### Values of change in volume per atom, substitution energy and distance to the site's neighbours in indium-doped crystals

The table lists the change in volume per atom, substitution energy and distance to the site's neighbours of 11 indium-doped crystals. All values come from calculations with PBEsol in the unnamed code.

| crystal | crystal structure | defect | change in volume (%) | substitution energy (eV) | mean distance to neighbours (Å) |
|---|---|---|---|---|---|
| MoN | P6_3mc | In-doped, cell of 32 atoms | 1.77 | 3.95 | 2.293 |
| Al2Ru | Fddd | In-doped, cell of 48 atoms | 1.02 | 1.55 | 2.713 |
| GaCo | CsCl type | In-doped, cell of 32 atoms | 1.81 | 1.32 | 2.545 |
| Ni2SiGe | P2_1/m | In-doped, cell of 32 atoms | 2.27 | 1.30 | 2.519 |
| GaAlP2 | I-42d | In-doped, cell of 32 atoms | 1.34 | 0.86 | 2.502 |
| CdS | R3m | In-doped, −0.75% biaxial strain in the (111) plane, cell of 32 atoms | 0.77 | 0.77 | 2.510 |
| Y2CdS4 | spinel | In-doped, cell of 28 atoms | 0.26 | 0.46 | 2.554 |
| Mo3Sn | Pm-3n | In-doped, cell of 32 atoms | -0.04 | 0.42 | 2.829 |
| CdGeAs2 | I-42d | In-doped, cell of 32 atoms | 1.17 | 0.30 | 2.604 |
| Ti | hcp | In-doped, cell of 36 atoms | 0.63 | -0.45 | 2.902 |
| TiIrO4 | Cmmm | In-doped, cell of 24 atoms | 2.42 | -1.66 | 2.117 |

The table places In-doped TiIrO4 at the top in change in volume per atom with 2.42 % and In-doped Mo3Sn at the bottom with -0.04 %. A larger change in volume per atom generally goes along with a smaller distance to the site's neighbours in this table, although the trend is not strict. In-doped Al2Ru runs against this trend. Its change in volume per atom is larger than that of In-doped Y2CdS4 (1.02 % against 0.26 %), yet its distance to the site's neighbours is larger (2.713 Å against 2.554 Å). The defect energies apply to neutral defects, with atoms exchanged with the pure elements.